The following table holds calculated minimum direct gap and mean nearest-neighbour distance for 10 crystals that contain hafnium. The calculations used PBE+D3(BJ) and were run in VASP 6.6.1.

\begin{tabular}{lrrr}
\hline
crystal & structure & minimum direct gap (eV) & mean nearest-neighbour distance (Å) \\
\hline
HfSiGe2O8 & Pmm2 & 2.7 & 1.845 \\
HfBr2F2 & Cmmm & 2.5 & 2.241 \\
MgHfO3 & P4mm & 2.4 & 2.015 \\
HfTiGe2O8 & Pmm2 & 2.1 & 1.888 \\
Hf3SnS8 & P-3m1 & 1.6 & 2.546 \\
ZrHfSnS6 & P3m1 & 1.5 & 2.557 \\
Hf2SnS6 & C2/m & 1.3 & 2.525 \\
Hf5Se2S8 & P-3m1 & 1.3 & 2.553 \\
Hf2SnSe6 & P-3m1 & 1.0 & 2.685 \\
HfTiS4 & P3m1 & 0.5 & 2.477 \\
\hline
\end{tabular}

As a tendency, the minimum direct gap is smaller in those crystals whose mean nearest-neighbour distance is larger. ZrHfSnS6 and HfTiS4 go against this tendency: ZrHfSnS6 has the larger mean nearest-neighbour distance of the two (2.557 Å against 2.477 Å), yet its minimum direct gap, 1.5 eV, is larger than that of HfTiS4, 0.5 eV. With 2.685 Å, Hf2SnSe6 has the largest mean nearest-neighbour distance of all, while the mean nearest-neighbour distance of HfSiGe2O8, 1.845 Å, is the smallest in the table.